## Calculated values of density, formation energy and volume per atom for crystals that contain tungsten

The density, formation energy and volume per atom shown in the table for 18 crystals that contain tungsten are not measured but computed, using PET-OMat-S as implemented in UPET. Mean atomic mass is included for comparison, but it comes from the formula and not from the calculations.

```
crystal	structure	density (g/cm³)	mean atomic mass (u)	formation energy (eV/atom)	volume per atom (Å³)
TaWS8	P422	5.63	62.13	-0.3534	18.317
TaNb2Al2W3	C2	12.16	121.53	-0.0987	16.596
IrW	P4/nmm	20.28	188.03	-0.1068	15.396
TaWMoP3	P3m1	10.22	92.28	-0.6576	14.988
TiCuIrW	P4mm	13.85	121.87	-0.0938	14.609
WSiGe	P4/mmm	10.85	94.85	-0.0970	14.523
Ru3W	P6_3/mmc	14.10	121.76	-0.0692	14.338
W3Si4Ge2	C2/m	10.47	89.90	-0.1806	14.253
VWSi2Ge2	Amm2	8.47	72.70	-0.1693	14.248
TaNbW2Si8	Cmm2	8.42	72.18	-0.3707	14.232
W2Si3Ge	Amm2	10.31	87.43	-0.2055	14.084
TaCr2WP4	Amm2	8.90	74.08	-0.5229	13.815
W3MoSi8	Immm	8.84	72.68	-0.3710	13.655
W2B	Pbcn	15.82	126.16	-0.0977	13.239
WN	zinc blende	13.00	98.92	0.0941	12.631
TaNbW2C4	P2/m	13.14	86.20	-0.1663	10.896
TiTa2W2C5	Imm2	12.95	83.75	-0.3714	10.742
TiCrWN3	P3m1	9.47	54.29	-0.7135	9.521
```

The two ends of the table in density are IrW, with 20.28 g/cm³, and TaWS8, with 5.63 g/cm³, the former having the highest density and the latter the lowest density. A general trend links the two properties, in that a higher density usually comes with a higher mean atomic mass. A counterexample is provided by TaNbW2C4, whose density of 13.14 g/cm³ is higher than the 10.85 g/cm³ of WSiGe, while its mean atomic mass (86.20 u) is nevertheless lower than the 94.85 u of WSiGe. Comparing WSiGe with TaNbW2C4, we find that WSiGe is less dense even though its atoms are heavier on average. Its atoms simply take up more room, at 14.523 Å³ against 10.896 Å³, and since density is the mean atomic mass over the volume per atom, this difference in volume outweighs the difference in mass. A further exception is TiTa2W2C5: its density of 12.95 g/cm³ is higher than the 10.22 g/cm³ of TaWMoP3, yet its mean atomic mass, 83.75 u, is lower than that of TaWMoP3, 92.28 u. One might expect the heavier atoms of TaWMoP3 to make it the denser crystal, but TaWMoP3 is in fact less dense than TiTa2W2C5. Each of its atoms occupies more space, 14.988 Å³ compared with 10.742 Å³, and because density is mean atomic mass over volume per atom, this larger volume outweighs the greater mass. A calculation of this sort does not establish that a crystal can be made, and some of the crystals considered here exist only on paper.